**Computed bulk modulus, shear modulus and mean nearest-neighbour distance for crystals of four elements**

This report covers 8 crystals of four elements. Their bulk modulus, shear modulus and mean nearest-neighbour distance were obtained from PET-OMat-S calculations carried out in UPET 0.3.1 and are given in the following table. The mean atomic mass is given by the composition and is therefore independent of the calculations reported here.

| crystal | structure | bulk modulus (GPa) | mean atomic mass (u) | shear modulus (GPa) | mean nearest-neighbour distance (Å) |
|---|---|---|---|---|---|
| Rb2K2PCl | R-3m | 9.37 | 52.6 | 4.85 | 3.29 |
| Ta2SiGe4Pb | P-42m | 63.15 | 111.0 | 9.44 | 2.52 |
| AlGaIn2Sb4 | Fmm2 | 40.39 | 101.7 | 21.77 | 2.74 |
| Al2In3Sb2As3 | R3m | 46.85 | 86.7 | 24.77 | 2.64 |
| TiNiSiGe | Pmn2_1 | 131.96 | 51.8 | 47.73 | 2.45 |
| Ti2TaCo8Mo | P3m1 | 184.75 | 70.3 | 87.24 | 2.46 |
| MnCoNi2B2 | Fmm2 | 215.39 | 42.1 | 107.47 | 2.13 |
| ZrTi3Nb2N6 | P3m1 | 263.92 | 42.1 | 128.96 | 2.17 |

The largest mean nearest-neighbour distance in the table belongs to Rb2K2PCl (3.29 Å), the smallest to MnCoNi2B2 (2.13 Å). Crystals with a higher bulk modulus tend to have a smaller mean nearest-neighbour distance, although the relation is not strict. Ti2TaCo8Mo and TiNiSiGe form an exception: the higher bulk modulus belongs to Ti2TaCo8Mo (184.75 GPa, compared with 131.96 GPa), whereas its mean nearest-neighbour distance (2.46 Å) is larger than that of TiNiSiGe (2.45 Å).